**Films that contain cobalt and their maximum atomic spin moment and surface energy**

The table lists the maximum atomic spin moment and surface energy of 15 films that contain cobalt, calculated with PBEsol in GPAW 26.7.0.

```json
[
  {"crystal": "CoNi(110)", "crystal structure": "P4/mmm", "film": "10.3 Å", "max. spin moment of an atom (μB)": 1.90, "surface energy (J/m²)": 2.810},
  {"crystal": "Co4Rh(010)", "crystal structure": "Immm", "film": "3.5 Å", "max. spin moment of an atom (μB)": 1.86, "surface energy (J/m²)": 2.749},
  {"crystal": "CoRh(11-20)", "crystal structure": "R-3m", "film": "5.2 Å", "max. spin moment of an atom (μB)": 1.99, "surface energy (J/m²)": 2.647},
  {"crystal": "FeCo(110)", "crystal structure": "CsCl type", "film": "4.0 Å", "max. spin moment of an atom (μB)": 2.79, "surface energy (J/m²)": 2.600},
  {"crystal": "CoAgIr(100)", "crystal structure": "Imm2", "film": "4.0 Å", "max. spin moment of an atom (μB)": 2.01, "surface energy (J/m²)": 2.399},
  {"crystal": "Co2Pd(110)", "crystal structure": "I4/mmm", "film": "3.7 Å", "max. spin moment of an atom (μB)": 1.94, "surface energy (J/m²)": 2.348},
  {"crystal": "HfCoIrSi2(110)", "crystal structure": "Cmme", "film": "9.5 Å", "max. spin moment of an atom (μB)": 0.21, "surface energy (J/m²)": 2.259},
  {"crystal": "AlCoRu(001)", "crystal structure": "Cmcm", "film": "8.5 Å", "max. spin moment of an atom (μB)": 1.61, "surface energy (J/m²)": 2.085},
  {"crystal": "Al2CoPt(001)", "crystal structure": "P2_1", "film": "4.7 Å", "max. spin moment of an atom (μB)": 0.83, "surface energy (J/m²)": 1.965},
  {"crystal": "CoCu2(001)", "crystal structure": "I4/mmm", "film": "5.5 Å", "max. spin moment of an atom (μB)": 1.61, "surface energy (J/m²)": 1.837},
  {"crystal": "ZrCo2Sn(110)", "crystal structure": "Heusler", "film": "6.6 Å", "max. spin moment of an atom (μB)": 0.44, "surface energy (J/m²)": 1.787},
  {"crystal": "CoCu3Ag(010)", "crystal structure": "Imm2", "film": "5.4 Å", "max. spin moment of an atom (μB)": 1.82, "surface energy (J/m²)": 1.759},
  {"crystal": "CoAg(11-20)", "crystal structure": "WC type", "film": "5.3 Å", "max. spin moment of an atom (μB)": 1.81, "surface energy (J/m²)": 1.398},
  {"crystal": "TiCoO3(0001)", "crystal structure": "R-3", "film": "13.8 Å", "max. spin moment of an atom (μB)": 2.52, "surface energy (J/m²)": 0.940},
  {"crystal": "CoF2(001)", "crystal structure": "rutile", "film": "4.8 Å", "max. spin moment of an atom (μB)": 2.67, "surface energy (J/m²)": 0.823}
]
```

We find no clear link between the maximum atomic spin moment and the surface energy in this set. The largest maximum atomic spin moment in the table belongs to FeCo(110), at 2.79 μB, and the smallest maximum atomic spin moment to HfCoIrSi2(110), at 0.21 μB.